For 8 crystals that contain mercury, the mean nearest-neighbour distance, transverse speed of sound and shear modulus given here were computed with SevenNet-l3i5+D3(BJ), using SevenNet.

```json
[
  {"crystal": "MgCd2HgS4", "structure": "Cm", "mean nearest-neighbour distance (Å)": 2.491, "transverse speed of sound (km/s)": 1.666, "shear modulus (GPa)": 13.5},
  {"crystal": "CdHgS2", "structure": "P3m1", "mean nearest-neighbour distance (Å)": 2.550, "transverse speed of sound (km/s)": 1.426, "shear modulus (GPa)": 12.4},
  {"crystal": "ZnHgS2", "structure": "P3m1", "mean nearest-neighbour distance (Å)": 2.395, "transverse speed of sound (km/s)": 1.734, "shear modulus (GPa)": 18.2},
  {"crystal": "Cd3HgTe2Se2", "structure": "P3m1", "mean nearest-neighbour distance (Å)": 2.718, "transverse speed of sound (km/s)": 1.272, "shear modulus (GPa)": 10.0},
  {"crystal": "Mg4HgO5", "structure": "Immm", "mean nearest-neighbour distance (Å)": 2.094, "transverse speed of sound (km/s)": 3.381, "shear modulus (GPa)": 67.4},
  {"crystal": "HgCdSe2", "structure": "P6_3mc", "mean nearest-neighbour distance (Å)": 2.663, "transverse speed of sound (km/s)": 1.286, "shear modulus (GPa)": 11.1},
  {"crystal": "MgCd2HgSe4", "structure": "Cm", "mean nearest-neighbour distance (Å)": 2.615, "transverse speed of sound (km/s)": 1.481, "shear modulus (GPa)": 12.3},
  {"crystal": "Zn3CdHg2S6", "structure": "Cm", "mean nearest-neighbour distance (Å)": 2.402, "transverse speed of sound (km/s)": 1.799, "shear modulus (GPa)": 18.0}
]
```

Ordering the crystals by mean nearest-neighbour distance gives exactly the reverse of the sequence obtained by ordering them by shear modulus. Taking only the 3 crystals that contain magnesium, the shear modulus averages 31.1 GPa, whereas the others average 13.9 GPa. Of the crystals in the table, Mg4HgO5 has the highest shear modulus, at 67.4 GPa, and Cd3HgTe2Se2 has the lowest, at 10.0 GPa.